**Table of density of states near the Fermi level and work function for films that contain aluminium**

For each of 7 films that contain aluminium, the density of states near the Fermi level and work function were calculated with PBE+D3 in CP2K and entered in the table below. Geometries were taken from a prior relaxation with PBE.

| crystal | crystal structure | film | DOS within 0.2 eV of the Fermi level (states/eV per atom) | work function (eV) |
|---|---|---|---|---|
| MgAlAg2(110) | Heusler | 4.6 Å | 0.29 | 4.10 |
| LiAl3(111) | Cu3Au type | 14.0 Å | 0.39 | 4.13 |
| Lu2Al2InAs(010) | Amm2 | 4.2 Å | 0.63 | 3.67 |
| CaAlSi(11-20) | P-6m2 | 6.3 Å | 0.51 | 4.20 |
| Al4Cu(001) | C2/m | 11.9 Å | 0.40 | 4.48 |
| AlAg(100) | P2/m | 13.5 Å | 0.33 | 4.23 |
| Al2Si(10-10) | CdI2 type | 12.3 Å | 0.46 | 4.35 |

The highest density of states near the Fermi level belongs to Lu2Al2InAs(010) (0.63 states/eV per atom) and the lowest to MgAlAg2(110) (0.29 states/eV per atom). Between work function and density of states near the Fermi level the table reveals no consistent trend. CaAlSi(11-20) and AlAg(100) are close in work function, at 4.20 eV and 4.23 eV, yet distinctly apart in density of states near the Fermi level, at 0.51 states/eV per atom and 0.33 states/eV per atom.